Using GFN1-xTB as implemented in tblite 0.8.0, the Debye temperature, mean nearest-neighbour distance, estimated Vickers hardness and minimum optical phonon frequency were computed for 10 crystals that contain arsenic. The table summarizes these values.

```json
[
  {"crystal": "In5As2P3", "structure": "Imm2", "elastic Debye temperature (K)": 225.84, "mean nearest-neighbour distance (Å)": 2.588, "estimated Vickers hardness (GPa)": 3.1, "min. optical phonon at Γ (cm⁻¹)": 22.4},
  {"crystal": "In4AsP3", "structure": "Cm", "elastic Debye temperature (K)": 237.88, "mean nearest-neighbour distance (Å)": 2.586, "estimated Vickers hardness (GPa)": 3.3, "min. optical phonon at Γ (cm⁻¹)": 32.8},
  {"crystal": "GaIn3AsN3", "structure": "Amm2", "elastic Debye temperature (K)": 255.71, "mean nearest-neighbour distance (Å)": 2.157, "estimated Vickers hardness (GPa)": 3.7, "min. optical phonon at Γ (cm⁻¹)": 39.6},
  {"crystal": "Ga4SbAs2P", "structure": "I-42m", "elastic Debye temperature (K)": 279.29, "mean nearest-neighbour distance (Å)": 2.485, "estimated Vickers hardness (GPa)": 4.4, "min. optical phonon at Γ (cm⁻¹)": 54.1},
  {"crystal": "Ga2In2AsN3", "structure": "Pm", "elastic Debye temperature (K)": 282.44, "mean nearest-neighbour distance (Å)": 2.095, "estimated Vickers hardness (GPa)": 4.2, "min. optical phonon at Γ (cm⁻¹)": 37.4},
  {"crystal": "AlGa4As4N", "structure": "I-4m2", "elastic Debye temperature (K)": 297.92, "mean nearest-neighbour distance (Å)": 2.360, "estimated Vickers hardness (GPa)": 4.5, "min. optical phonon at Γ (cm⁻¹)": 47.9},
  {"crystal": "Ga3InAsN3", "structure": "P3m1", "elastic Debye temperature (K)": 308.07, "mean nearest-neighbour distance (Å)": 2.111, "estimated Vickers hardness (GPa)": 4.6, "min. optical phonon at Γ (cm⁻¹)": 43.6},
  {"crystal": "Al7InAs3P5", "structure": "Cm", "elastic Debye temperature (K)": 369.22, "mean nearest-neighbour distance (Å)": 2.394, "estimated Vickers hardness (GPa)": 4.7, "min. optical phonon at Γ (cm⁻¹)": 44.0},
  {"crystal": "Al2AsP", "structure": "Pm", "elastic Debye temperature (K)": 391.91, "mean nearest-neighbour distance (Å)": 2.386, "estimated Vickers hardness (GPa)": 5.0, "min. optical phonon at Γ (cm⁻¹)": 51.8},
  {"crystal": "Al4Ga2AsP5", "structure": "Cm", "elastic Debye temperature (K)": 412.07, "mean nearest-neighbour distance (Å)": 2.402, "estimated Vickers hardness (GPa)": 5.5, "min. optical phonon at Γ (cm⁻¹)": 65.7}
]
```

Crystals with a higher minimum optical phonon frequency tend to have a higher estimated Vickers hardness as well, although the relation is not strict. The comparison of Ga4SbAs2P with Al7InAs3P5 runs against this pattern. Although Ga4SbAs2P has a higher minimum optical phonon frequency (54.1 cm⁻¹ versus 44.0 cm⁻¹), its estimated Vickers hardness of 4.4 GPa is lower than that of Al7InAs3P5 (4.7 GPa). Among the crystals in the table, Al4Ga2AsP5 has the highest minimum optical phonon frequency, at 65.7 cm⁻¹, and In5As2P3 the lowest, at 22.4 cm⁻¹.